## Table: mean nearest-neighbour distance and formation energy of crystals that contain molybdenum

The table below lists the mean nearest-neighbour distance and formation energy of 11 crystals that contain molybdenum, calculated with rev-vdW-DF2 in VASP. No calculation was needed for the mean atomic mass, which is obtained from the formula.

| crystal | structure | mean nearest-neighbour distance (Å) | formation energy (eV/atom) | mean atomic mass (u) |
|---|---|---|---|---|
| TiMoSe4 | P-3m1 | 2.55 | -0.7874 | 76.62 |
| ReMoSeS3 | Pmm2 | 2.42 | -0.6429 | 76.22 |
| ReMo3Te3S5 | P3m1 | 2.52 | -0.5758 | 84.76 |
| MoN | WC type | 2.18 | -0.5212 | 54.98 |
| Mo3SnSe8 | P-6m2 | 2.61 | -0.4661 | 86.53 |
| MoTeSe | Cm | 2.61 | -0.4511 | 100.84 |
| PtMoS4 | P-6m2 | 2.43 | -0.4269 | 69.88 |
| MoSn2Se3S3 | Cm | 2.53 | -0.4221 | 74.05 |
| Ta2Mo2Te7Se | P3m1 | 2.73 | -0.3369 | 127.16 |
| W2Mo2Te5Se3 | P3m1 | 2.66 | -0.3050 | 119.54 |
| Mo3SnTe8 | P-6m2 | 2.84 | -0.1627 | 118.95 |

If the crystals are compared in pairs, the one with the larger mean nearest-neighbour distance usually also has the higher formation energy. TiMoSe4 and MoN go against this tendency. The mean nearest-neighbour distance is larger for TiMoSe4 (2.55 Å) than for MoN (2.18 Å), whereas the formation energy of TiMoSe4, -0.7874 eV/atom, is lower than that of MoN, -0.5212 eV/atom. Mo3SnTe8 has the highest formation energy in the table, at -0.1627 eV/atom, whereas the lowest formation energy belongs to TiMoSe4, at -0.7874 eV/atom.